The table lists 9 crystals that contain antimony with their Young's modulus, bulk modulus and volume per atom. Every value comes from my MACE-MPA-0 calculations in MACE.

```
crystal,Young's modulus (GPa),bulk modulus (GPa),volume per atom (Å³)
GaIn3Sb3P (Cm),50.8,44.3,32.025
BiSb (rock salt),53.6,44.8,32.522
Al3Ga4InSb8 (P1),63.2,49.3,30.535
KNaSb2O6 (R3),75.4,50.6,15.043
K2BiSbO6 (R3),72.8,61.6,16.859
GdY2SbC (P4/mmm),95.2,77.7,23.673
MnSbO3 (R3m),87.9,81.1,13.268
Y2Pt2SbAs (R3m),88.9,104.8,22.985
TaNbSb2O10 (P1),183.3,118.4,12.306
```

I get the highest Young's modulus for TaNbSb2O10 (183.3 GPa) and the lowest Young's modulus for GaIn3Sb3P (50.8 GPa). Where the Young's modulus is higher, the bulk modulus is mostly higher as well. KNaSb2O6 and K2BiSbO6 don't fit the trend. Although KNaSb2O6 has the higher Young's modulus (75.4 GPa versus 72.8 GPa), its bulk modulus is lower: 50.6 GPa against 61.6 GPa. For the 4 crystals that contain oxygen I get a mean Young's modulus of 104.9 GPa, against 70.3 GPa for all the others.